## Young's modulus, elastic constant C12, elastic constant C44 and elastic constant C33 of crystals of space group P4/mmm

Calculated with MACE-MPA-0 in MACE 0.3.16: Young's modulus, elastic constant C12, elastic constant C44 and elastic constant C33 of 12 crystals of space group P4/mmm.

```
crystal     Young's modulus (GPa)  C12 (GPa)  C44 (GPa)  C33 (GPa)
CsPbI2Cl                       19          4          4         43
BaCa2PbSe                      35         12          7         64
FeSn2                          67         40         15        133
Ba2TaAsO6                     165         74         62        148
SrCaHf2O6                     227         82         66        342
TiCdSO2                       146         99         26        149
Co2PdIrSi8                    105        106         57        198
NaLaRu2O6                     130        127         41        268
Nb3SnPb2O9                    132        135         35        282
HfIr                          111        152         65        284
FeNi6Pt                       245        177        126        289
FeRe2SnC                      242        221         75        388
```

As a rule, where the elastic constant C44 is higher, the Young's modulus is higher too. Against the trend, Co2PdIrSi8 has a higher elastic constant C44 than TiCdSO2, 57 GPa against 26 GPa, and a Young's modulus that is lower, 105 GPa against 146 GPa. Not all of these crystals need be possible to make, and such calculations do not settle it. Some exist only on paper.